Table of surface energy, band gap, mean nearest-neighbour distance and ionisation energy for films with (110) faces

Each row is one of 6 films with (110) faces. The columns give the surface energy, band gap, mean nearest-neighbour distance and ionisation energy. These are calculated values (PBEsol, SIESTA).

```
crystal      crystal structure    film  surface energy (J/m²)  band gap (eV)  mean nearest-neighbour distance (Å)  ionisation energy (eV)
TlBr(110)            rock salt   4.6 Å                  0.167           3.50                                3.064                   5.588
GaAs(110)          zinc blende   4.0 Å                  0.584           1.61                                2.418                   5.156
BaTe(110)            rock salt  12.3 Å                  0.646           1.47                                3.396                   3.456
CdF2(110)             fluorite   7.7 Å                  0.686           2.82                                2.282                   7.350
ScAlN2(110)             P4/mmm   8.6 Å                  1.280           1.25                                2.075                   3.540
MgZnO2(110)             P4/mmm   8.4 Å                  1.083           1.49                                2.111                   4.449
```

As a rule, a higher ionisation energy comes with a larger band gap. There may be exceptions. Compare CdF2(110) (ionisation energy 7.350 eV, band gap 2.82 eV) with TlBr(110) (ionisation energy 5.588 eV, band gap 3.50 eV). CdF2(110) has the higher ionisation energy, yet the smaller band gap. The band gap is largest for TlBr(110) (3.50 eV) and smallest for ScAlN2(110) (1.25 eV).